### Surface energy, work function and density of states near the Fermi level for a set of films that contain titanium

The table lists 10 films that contain titanium together with their surface energy, work function and density of states near the Fermi level, calculated with PBEsol in Quantum ESPRESSO.

| crystal | crystal structure | film | surface energy (J/m²) | work function (eV) | DOS within 0.2 eV of the Fermi level (states/eV per atom) |
|---|---|---|---|---|---|
| Ti2CN(010) | Pmmn | 6.4 Å | 1.7 | 3.51 | 0.296 |
| TiO(010) | C2/m | 6.2 Å | 1.4 | 2.87 | 0.407 |
| ZrTi3N4(110) | P4/mmm | 10.8 Å | 1.4 | 2.71 | 0.415 |
| Hf2Ti2C3N(11-20) | R-3m | 4.7 Å | 3.7 | 3.80 | 0.423 |
| TiNiSi2(001) | Pmmn | 14.5 Å | 1.4 | 3.63 | 0.598 |
| HfTiN2(10-10) | P-3m1 | 3.6 Å | 3.0 | 3.45 | 0.614 |
| HfTiRuN3(010) | Imm2 | 4.1 Å | 1.6 | 3.73 | 0.719 |
| Ti2VSi3(010) | Amm2 | 7.5 Å | 2.3 | 4.49 | 0.725 |
| TiPtSi2(010) | P2_1/m | 5.6 Å | 1.9 | 4.31 | 0.728 |
| Ti2AlCo2Ir(010) | Amm2 | 5.6 Å | 2.4 | 4.52 | 0.911 |

- With respect to the density of states near the Fermi level, the extremes are Ti2AlCo2Ir(010) at 0.911 states/eV per atom and Ti2CN(010) at 0.296 states/eV per atom.
- The work function and the density of states near the Fermi level tend to rise together across the table.
- The tendency does not hold for Ti2CN(010) and ZrTi3N4(110). With a work function of 3.51 eV, Ti2CN(010) exceeds ZrTi3N4(110) (2.71 eV), but the density of states near the Fermi level of Ti2CN(010), 0.296 states/eV per atom, is lower than that of ZrTi3N4(110), 0.415 states/eV per atom.
- Another case of this kind concerns Hf2Ti2C3N(11-20) and HfTiN2(10-10). Although the work function of Hf2Ti2C3N(11-20) (3.80 eV) is larger than that of HfTiN2(10-10) (3.45 eV), the density of states near the Fermi level of Hf2Ti2C3N(11-20), 0.423 states/eV per atom, is lower than the 0.614 states/eV per atom found for HfTiN2(10-10).
- Of the crystals listed, 5 contain nitrogen. Their mean density of states near the Fermi level is 0.493 states/eV per atom, while that of the others is 0.674 states/eV per atom.
- For Ti2CN(010) and HfTiN2(10-10), nearly equal values of work function (3.51 eV, 3.45 eV) are accompanied by clearly different values of density of states near the Fermi level (0.296 states/eV per atom, 0.614 states/eV per atom).